Calculated work function, mean nearest-neighbour distance and density of states near the Fermi level of films with (110) faces

The table lists the work function, mean nearest-neighbour distance and density of states near the Fermi level of 11 films with (110) faces, calculated with PBE in Quantum ESPRESSO 7.5.

| crystal | crystal structure | film | work function (eV) | mean nearest-neighbour distance (Å) | DOS within 0.2 eV of the Fermi level (states/eV per atom) |
|---|---|---|---|---|---|
| IrRu(110) | P4/mmm | 3.8 Å | 5.26 | 2.56 | 1.900 |
| CuSnP2(110) | I-42d | 3.9 Å | 5.21 | 2.29 | 0.616 |
| Ni2CuIr(110) | Pmmm | 4.2 Å | 5.11 | 2.53 | 1.399 |
| FeRh(110) | CsCl type | 6.4 Å | 4.81 | 2.57 | 0.791 |
| W(110) | – | 11 Å, W at the surface | 4.78 | 2.70 | 0.687 |
| NbW6(110) | C2/m | 13.2 Å | 4.56 | 2.68 | 0.625 |
| Sn(110) | I4/mmm | 5.0 Å | 4.18 | 3.22 | 0.426 |
| TiC(110) | rock salt | 4.6 Å | 4.03 | 2.13 | 0.517 |
| MgCd(110) | Pmma | 4.1 Å | 3.61 | 3.00 | 0.500 |
| Hf2Ta3C5(110) | I4/mmm | 6.8 Å | 3.43 | 2.20 | 0.238 |
| ScN(110) | rock salt | 8.0 Å | 3.17 | 2.16 | 0.109 |

On the whole, the work function tends to be larger where the density of states near the Fermi level is higher. FeRh(110) does not follow this pattern: its density of states near the Fermi level is higher than that of CuSnP2(110) (0.791 states/eV per atom against 0.616 states/eV per atom), yet its work function is smaller (4.81 eV against 5.21 eV). IrRu(110) has the highest density of states near the Fermi level in the table, at 1.900 states/eV per atom, while ScN(110) has the lowest, at 0.109 states/eV per atom.